Crystals of space group R-3m that contain ruthenium: density, volume per atom, elastic constant C33 and minimum optical phonon frequency

We calculated the density, volume per atom, elastic constant C33 and minimum optical phonon frequency of 17 crystals of space group R-3m that contain ruthenium. The method was MACE-MPA-0, and the program was MACE.

| crystal | density (g/cm³) | volume per atom (Å³) | C33 (GPa) | min. optical phonon at Γ (cm⁻¹) |
|---|---|---|---|---|
| NiRuGe4 | 7.5 | 16.6 | 180.22 | 54.5 |
| Al4NiRu | 4.6 | 16.2 | 188.73 | 86.0 |
| Nb2NiRuSi2 | 7.0 | 16.0 | 204.12 | 90.7 |
| Ta4CoRuMo2 | 14.0 | 15.9 | 412.20 | 111.0 |
| Fe3Ru3S8 | 5.5 | 15.8 | 188.22 | −164.9 |
| TiRuSi4 | 4.7 | 15.3 | 230.83 | 111.4 |
| Pt3Ru2 | 17.4 | 15.0 | 436.80 | 50.1 |
| FeRuSi4 | 5.3 | 14.2 | 180.78 | 99.1 |
| Co3Ru2Si10 | 5.3 | 13.8 | 247.77 | 56.3 |
| CoNi2RuSi8 | 5.1 | 13.7 | 259.99 | 65.6 |
| Al2Cu3Ru3 | 8.4 | 13.6 | 326.11 | 51.2 |
| AlInCo4Ru2 | 9.1 | 13.2 | 317.46 | 76.2 |
| CuRu | 10.4 | 13.2 | 318.39 | 120.3 |
| Co2RhRu | 10.5 | 12.8 | 384.55 | 85.0 |
| CoNiRu2 | 10.5 | 12.6 | 408.50 | 89.8 |
| Co2NiRuSi4 | 7.2 | 11.3 | 286.88 | 51.5 |
| Al2RuB6 | 4.8 | 8.4 | 250.90 | −80.8 |

Knowing the minimum optical phonon frequency of a crystal in this table does not help predict its volume per atom. Of all crystals listed, CuRu has the highest minimum optical phonon frequency (120.3 cm⁻¹). Fe3Ru3S8 has the lowest minimum optical phonon frequency (−164.9 cm⁻¹). The phonon frequencies below follow the usual convention. Imaginary frequencies are written with a negative sign. Any such frequency indicates that the structure is unstable in this form.